Below are the change in volume per atom and distance to the site's neighbours of 12 point defects in crystals that contain boron. All values come from MACE-MPA-0 calculations run in MACE 0.3.16.

```
crystal,crystal structure,defect,change in volume (%),mean distance to neighbours (Å)
MnB2,P6/mmm,"Co-doped, cell of 24 atoms",0.259,2.218
GaBSb2,R3m,7.14% Ge,-2.090,2.344
ScB2,P6/mmm,"N-doped, cell of 24 atoms",-1.218,1.813
B8PN7,Pm,12.5% Si,5.755,1.721
Al3B4N7,R3m,4.76% C,0.595,1.511
BP,I-4m2,"Si-doped, +1.5% biaxial strain in the (001) plane, cell of 32 atoms",1.850,2.195
TiCrB4,P6/mmm,6.25% C,-0.807,1.700
BPO4,I-4,"Sn-doped, cell of 30 atoms",6.085,1.946
AlB2AsP2,Cm,"Ge-doped, +3% biaxial strain in the (10-10) plane, cell of 24 atoms",0.040,2.091
InBP2,R3m,"Si-doped, −1% biaxial strain in the (0001) plane, cell of 28 atoms",-0.129,2.189
Ni2B,I4/mcm,6.25% Co,-0.133,2.473
Ta3B4,Immm,"F-doped, cell of 35 atoms",2.203,2.204
```

Of the crystals in the table, Sn-doped BPO4 has the largest change in volume per atom, at 6.085 %, and GaBSb2 with 7.14% Ge has the smallest change in volume per atom, at -2.090 %. In this set, the distance to the site's neighbours does not follow the change in volume per atom in any clear way. Splitting the table, the 5 crystals that contain phosphorus give a mean change in volume per atom of 2.720 % and the others a mean of -0.170 %.